### Crystals that contain cobalt: volume per atom and density

This table collects calculated volume per atom and density for 10 crystals that contain cobalt. The calculations were carried out in CP2K with LDA.

| crystal | structure | volume per atom (Å³) | density (g/cm³) |
|---|---|---|---|
| CoNi2B3 | C2/m | 7.5 | 7.669 |
| CaCo2SnO6 | R32 | 9.6 | 6.456 |
| CoSnH3 | Cmcm | 9.6 | 6.253 |
| Co3Ni5Si3Ge | Pm | 10.4 | 8.366 |
| CoSi | NiAs type | 11.8 | 6.140 |
| Co4NiSi10 | Immm | 12.3 | 5.196 |
| Al10CoMo | R-3 | 14.3 | 4.111 |
| CaMgAl8Co2 | Cmmm | 16.9 | 3.261 |
| CoSn2 | I4/mcm | 17.3 | 9.466 |
| CoSnPb | Ima2 | 18.3 | 11.638 |

For these crystals, the density and the volume per atom seem to vary independently of each other. Density is related to the other two quantities simply: it is the mean atomic mass over the volume per atom. Taking the mass in u and the volume in Å³, a factor of 1.6605 converts the ratio to g/cm³. CoSnPb comes out with the highest density in the table, 11.638 g/cm³, whilst CaMgAl8Co2 has the lowest density, 3.261 g/cm³.